Survey of mean nearest-neighbour distance and band gap in films that contain phosphorus

Calculations with r2SCAN in GPAW 26.7.0 gave the mean nearest-neighbour distance and band gap of the 8 films that contain phosphorus shown below.

\begin{tabular}{lrrrr}
\hline
crystal & crystal structure & film & mean nearest-neighbour distance (Å) & band gap (eV) \\
\hline
B3AsP2(11-20) & P3m1 & 9.8 Å & 1.949 & 0.695 \\
Al2BAsP2(100) & I-4m2 & 5.5 Å & 2.200 & 0.000 \\
AlP(10-10) & wurtzite & 13.4 Å & 2.332 & 2.094 \\
NbP(11-20) & WC type & 6.6 Å & 2.474 & 0.000 \\
Cd2PCl(11-20) & P3m1 & 8.6 Å & 2.501 & 1.183 \\
In2AsP(11-20) & R3m & 4.2 Å & 2.520 & 1.970 \\
TaAsP(100) & C2/m & 12.1 Å & 2.546 & 0.000 \\
Sr3P4(010) & Fdd2 & 4.3 Å & 2.586 & 1.627 \\
\hline
\end{tabular}

Sorting by mean nearest-neighbour distance gives no consistent order in band gap. At the two ends of the range in mean nearest-neighbour distance stand Sr3P4(010), with 2.586 Å, and B3AsP2(11-20), with 1.949 Å.